## Results for crystals of space group P-31c: band gaps

For 14 crystals of space group P-31c, the table gives the band gaps as we calculate them with PBE, using Quantum ESPRESSO. The column of mean atomic masses needs no calculation, since the formula fixes it.

| crystal | mean atomic mass (u) | band gap (eV) |
|---|---|---|
| CaLiAlF6 | 20.89 | 7.66 |
| LiMgAlF6 | 19.14 | 7.62 |
| CaLiGaF6 | 25.64 | 6.40 |
| BaLiGaF6 | 36.44 | 6.21 |
| CaLiInF6 | 30.65 | 5.50 |
| K2TaNbO6 | 44.80 | 3.80 |
| Li2MnF6 | 20.31 | 2.47 |
| CaLiVF6 | 23.55 | 0.26 |
| SrGeTeS6 | 53.36 | 0.16 |
| Au5HgSbO6 | 107.94 | 0.00 |
| Ta6CN2 | 125.08 | 0.00 |
| Cu5HgSbO6 | 56.62 | 0.00 |
| Ti2O3 | 28.75 | 0.00 |
| Ag5HgSbO6 | 73.67 | 0.00 |

With one element moving down its group, the band gap falls each time, as the series CaLiAlF6 7.66 eV, CaLiGaF6 6.40 eV, CaLiInF6 5.50 eV shows. The band gap tends to fall as the mean atomic mass rises: where the mean atomic mass is higher, the band gap is mostly smaller. BaLiGaF6 and CaLiVF6 go against this tendency. The mean atomic mass of BaLiGaF6 is higher (36.44 u against 23.55 u), yet its band gap is larger (6.21 eV against 0.26 eV). The tendency fails for CaLiGaF6 and Li2MnF6 too. Here CaLiGaF6 reaches the higher mean atomic mass (25.64 u against 20.31 u), and yet the band gap of CaLiGaF6 is larger than that of Li2MnF6, at 6.40 eV compared with 2.47 eV. The 7 crystals that contain fluorine have a mean band gap of 5.16 eV, the others one of 0.57 eV.